Computed maximum zone-centre phonon frequency without LO shift, density and formation energy for crystals of four elements

The table below collects the maximum zone-centre phonon frequency without LO shift, density and formation energy for 6 crystals of four elements, computed with PBE in VASP 6.6.1.

| crystal | max. phonon at Γ, no LO shift (cm⁻¹) | density (g/cm³) | formation energy (eV/atom) |
|---|---|---|---|
| Hg2PbSe2S (P-3m1) | 168 | 8.80 | -0.17 |
| MgPb2TeO6 (Fm-3m) | 728 | 8.36 | -1.46 |
| MgZn2WO6 (I4/m) | 959 | 6.41 | -1.74 |
| Zn2AlCuSe4 (I-42m) | 333 | 4.86 | -0.67 |
| Mg2ZnAsP (P3m1) | 328 | 3.74 | -0.50 |
| K2Cd2SbP (P3m1) | 181 | 3.50 | -0.29 |

Nothing in the table has a formation energy above that of Hg2PbSe2S, -0.17 eV/atom, or below that of MgZn2WO6, -1.74 eV/atom. Going by formation energy or going by maximum zone-centre phonon frequency without LO shift, the crystals line up in exactly opposite order, without a single exception.